With PBEsol in the unnamed plane-wave code, the density and volume per atom were calculated for 13 crystals of space group P6/mmm. The results are listed in the table. No calculation gives the mean atomic mass. It is read from the formula.

```
crystal,mean atomic mass (u),density (g/cm³),volume per atom (Å³)
K,39.1,0.9,71.5
Sr,87.6,2.8,51.7
La,138.9,6.7,34.2
Bi,209.0,11.4,30.4
Te,127.6,7.7,27.5
Cl,35.5,2.2,26.6
In,114.8,7.2,26.3
Hg,200.6,13.8,24.2
Ga,69.7,6.4,18.1
LaRu3Si2,83.0,8.4,16.4
Al2Cu,39.2,4.3,15.1
Ni,58.7,9.2,10.5
Be,9.0,1.9,8.0
```

Of all entries, the density of Hg is highest (13.8 g/cm³). That of K is lowest (0.9 g/cm³). The mean atomic mass and the density tend to rise together. A higher mean atomic mass is mostly found with a higher density. Against this tendency, the density of La (6.7 g/cm³) is lower than that of Ni (9.2 g/cm³), although La has a higher mean atomic mass (138.9 u against 58.7 u). In La, the atoms are heavier on average than in Ni. They also take up more room, with 34.2 Å³ per atom against 10.5 Å³. Because density is mean atomic mass divided by volume per atom, this larger volume makes La the less dense of the two.